We calculate the maximum atomic spin moment, substitution energy and gap between filled and empty levels of 9 point defects in crystals that contain oxygen. We use PBEsol and run the calculations in the unnamed code. The table below shows the results.

```
crystal   crystal structure                      defect  max. spin moment of an atom (μB)  substitution energy (eV)  gap between filled and empty levels (eV)
SiO2                 P3_221  Ir-doped, cell of 27 atoms                             0.429                     9.979                                      0.48
LiTaO3                  R3c  Fe-doped, cell of 40 atoms                             3.053                     4.171                                      0.00
InGaZnO4                R3m  Na-doped, cell of 49 atoms                             0.146                     3.893                                      0.00
WPbO4                I4_1/a   P-doped, cell of 24 atoms                             0.276                     5.628                                      0.21
ZnSiO3                 Imm2   P-doped, cell of 50 atoms                             0.260                     5.766                                      0.43
In2O3                  R-3c  Li-doped, cell of 30 atoms                             0.319                     3.799                                      0.00
TiO2               I4_1/amd  Au-doped, cell of 30 atoms                             0.354                    11.143                                      0.32
CaZnO2                 P3m1  Cu-doped, cell of 48 atoms                             0.553                     5.243                                      0.00
PbO2                   Pbcn  Al-doped, cell of 24 atoms                             0.421                    -3.271                                      0.00
```

The table shows a trend. The substitution energy is usually higher in crystals whose gap between filled and empty levels is larger. Au-doped TiO2 has a gap between filled and empty levels of 0.32 eV and a substitution energy of 11.143 eV. Ir-doped SiO2 has a larger gap between filled and empty levels, 0.48 eV. Its substitution energy, 9.979 eV, is nonetheless lower. This pair goes against the trend. Al-doped PbO2 shows the lowest substitution energy, -3.271 eV. Au-doped TiO2 shows the highest, 11.143 eV. The defects have no charge, and their energies assume exchange of atoms with the pure elements.